# Table of distance to the site's neighbours, change in volume per atom and substitution energy for point defects in crystals that contain germanium

For 11 point defects in crystals that contain germanium, the distance to the site's neighbours, change in volume per atom and substitution energy were calculated with PBE using Quantum ESPRESSO 7.5. The results are given in the table.

\begin{tabular}{lrrrrr}
\hline
crystal & crystal structure & defect & mean distance to neighbours (Å) & change in volume (\%) & substitution energy (eV) \\
\hline
GeSnO4 & P2/c & Al-doped, cell of 24 atoms & 1.93 & 0.0 & -1.698 \\
Si2GeC & P3m1 & B-doped, cell of 32 atoms & 2.06 & 1.0 & -0.969 \\
Zr2Ge2PCl & P4mm & Se-doped, cell of 24 atoms & 2.85 & 1.2 & -0.571 \\
Si2GeN4 & Pm & O-doped, cell of 28 atoms & 1.89 & 1.3 & -0.094 \\
SiGeSn2 & R3m & In-doped, cell of 28 atoms & 2.73 & -0.7 & 0.160 \\
Ba3Al3SiGe2 & R32 & Zn-doped, cell of 36 atoms & 2.51 & 0.9 & 0.406 \\
Si3GeO8 & Cmmm & Al-doped, cell of 24 atoms & 1.89 & 1.8 & 0.792 \\
SiGe2 & P3m1 & Sb-doped, cell of 24 atoms & 2.64 & 3.4 & 0.843 \\
ZrHfGe2S2 & P4mm & Br-doped, cell of 24 atoms & 2.85 & 1.8 & 1.759 \\
Zr3Ge3N8 & R3 & C-doped, cell of 28 atoms & 2.05 & 1.7 & 1.828 \\
Ge3N4 & I-43d & Sb-doped, cell of 28 atoms & 2.09 & 3.8 & 3.124 \\
\hline
\end{tabular}

For most pairs of crystals in the table, the one with the larger change in volume per atom also has the higher substitution energy. Compared with In-doped SiGeSn2, B-doped Si2GeC has a larger change in volume per atom (1.0 % against -0.7 %) and nevertheless a lower substitution energy (-0.969 eV against 0.160 eV).

The pure elements serve as the reference for exchanged atoms, and all defects are neutral.